Listed here are 15 crystals that contain mercury together with their density, mean nearest-neighbour distance and minimum direct gap. The calculations used PBE as implemented in CP2K 2026.2. The mean atomic mass is not a calculated result. It follows from the formula.

```
crystal       structure  density (g/cm³)  mean atomic mass (u)  mean nearest-neighbour distance (Å)  minimum direct gap (eV)
CaHgPbSe3           P-6             5.18                 114.1                                2.901                      0.6
ZnCd3HgTe4Se       C222             5.84                 119.3                                2.741                      0.2
Cd3HgSe2S2         P3m1             5.59                  95.0                                2.618                      0.2
Zn3HgTe4           P3m1             5.95                 113.4                                2.710                      0.2
Mg3HgO4            Cmmm             6.18                  42.2                                2.181                      0.9
ZnHgSiSe4           I-4             5.35                  87.1                                2.399                      1.4
Zn3Hg2SeS4         Imm2             5.68                  80.5                                2.434                      0.4
CdHgS2           Pmn2_1             5.82                  94.3                                2.589                      0.2
HgPtSe2            C2/m             8.18                 138.4                                2.495                      1.1
BaHgF4             R-3m             6.44                  69.0                                2.495                      2.3
HgTe             P3_221             8.14                 164.1                                2.770                      0.6
ZnHgS2              R3m             5.82                  82.5                                2.424                      0.3
Cd3HgS4           P-4m2             5.22                  83.3                                2.578                      0.6
Zn2Hg2SeS3         P3m1             5.99                  88.4                                2.452                      0.2
TiHgB2O6            R-3             5.58                  36.6                                1.553                      2.4
```

Mean nearest-neighbour distance ranges from 1.553 Å for TiHgB2O6 up to 2.901 Å for CaHgPbSe3. Crystals with a higher mean atomic mass mostly have a larger mean nearest-neighbour distance as well. The trend does not hold for ZnHgSiSe4 and BaHgF4. Although the mean atomic mass of ZnHgSiSe4 is higher (87.1 u versus 69.0 u), its mean nearest-neighbour distance is smaller (2.399 Å versus 2.495 Å). The tendency also fails for HgPtSe2 and Cd3HgSe2S2. Although HgPtSe2 has the higher mean atomic mass of the two (138.4 u versus 95.0 u), its mean nearest-neighbour distance is smaller: 2.495 Å against 2.618 Å.